## Table of minimum direct gaps for crystals of space group I-4

For 13 crystals of space group I-4, the minimum direct gaps were calculated with PBE0@PBE, using GPAW, and the results are collected in the table. The geometries come from a prior relaxation with PBE, a method other than the one used for the properties. The mean atomic mass in the table is not a calculated result but follows directly from the formula.

| crystal | minimum direct gap (eV) | mean atomic mass (u) |
|---|---|---|
| SiC5N8 | 2.948 | 14.3 |
| AlPO4 | 8.236 | 20.3 |
| ZrSi5N8 | 5.344 | 24.6 |
| Si5PbN8 | 4.271 | 32.8 |
| SnSiO4 | 5.945 | 35.1 |
| Zr5SiN8 | 3.186 | 42.6 |
| InPS4 | 4.268 | 45.7 |
| HfSnO4 | 6.222 | 60.2 |
| HfSnS4 | 3.440 | 70.9 |
| ZnIn2Se4 | 2.384 | 87.3 |
| In2CdSe4 | 2.314 | 94.0 |
| HfSnSe4 | 2.742 | 102.2 |
| HfSnTe4 | 1.893 | 134.6 |

The largest minimum direct gap in this set belongs to AlPO4 (8.236 eV) and the smallest to HfSnTe4 (1.893 eV). Crystals with a higher mean atomic mass tend to have a smaller minimum direct gap. Compare HfSnO4 with SiC5N8: although HfSnO4 has the higher mean atomic mass, 60.2 u as opposed to 14.3 u, its minimum direct gap (6.222 eV) is larger than that of SiC5N8 (2.948 eV). For the 3 crystals that contain oxygen, the minimum direct gap averages 6.801 eV. The others average 3.279 eV. The series HfSnO4 6.222 eV, HfSnS4 3.440 eV, HfSnSe4 2.742 eV, HfSnTe4 1.893 eV replaces one element by the next one down its group at each step, and the minimum direct gap decreases every time.